Here you will find calculated values of the change in volume per atom and distance to the site's neighbours for 14 point defects in crystals that contain niobium. The calculations were done with SevenNet-0+D3(BJ) in SevenNet 0.13.0.

```
crystal     crystal structure                      defect  change in volume (%)  mean distance to neighbours (Å)
NaLiTaNbO6                 R3  Ca-doped, cell of 40 atoms                 0.784                           2.3971
NaLiNbSbO6                 R3  Mo-doped, cell of 40 atoms                 0.181                           1.9864
K2TaNbO6                  R3m  Ti-doped, cell of 40 atoms                -0.592                           2.0250
Li2TaNbO6                  R3  Mo-doped, cell of 40 atoms                 0.047                           1.9909
TaNbO5                     Pm   H-doped, cell of 28 atoms                -0.351                           1.9817
LiNbO2               P6_3/mmc   N-doped, cell of 32 atoms                 0.313                           2.1099
TaNb2N3                    Cm  Mo-doped, cell of 36 atoms                -0.184                           2.2607
Sc2TaNbO8                  P2  Hf-doped, cell of 24 atoms                 0.377                           2.0902
LiNbCl6                   R-3   W-doped, cell of 32 atoms                -1.343                           2.3279
Nb6AsP5                    C2                    5.56% Ti                -0.272                           2.5145
ScNbSi2O8               I-4m2  In-doped, cell of 36 atoms                 4.934                           1.9712
NaLiNb2O6                  R3   F-doped, cell of 40 atoms                 0.283                           2.2353
LiNbO3                    R3c  Zr-doped, cell of 40 atoms                 0.707                           2.1099
HfNb3O6                   R-3  Zr-doped, cell of 40 atoms                 0.377                           2.1202
```

In this table, the distance to the site's neighbours and the change in volume per atom show no clear relation to each other. The mean distance to the site's neighbours is 2.0925 Å for the 11 crystals that contain oxygen and 2.3677 Å for all the others.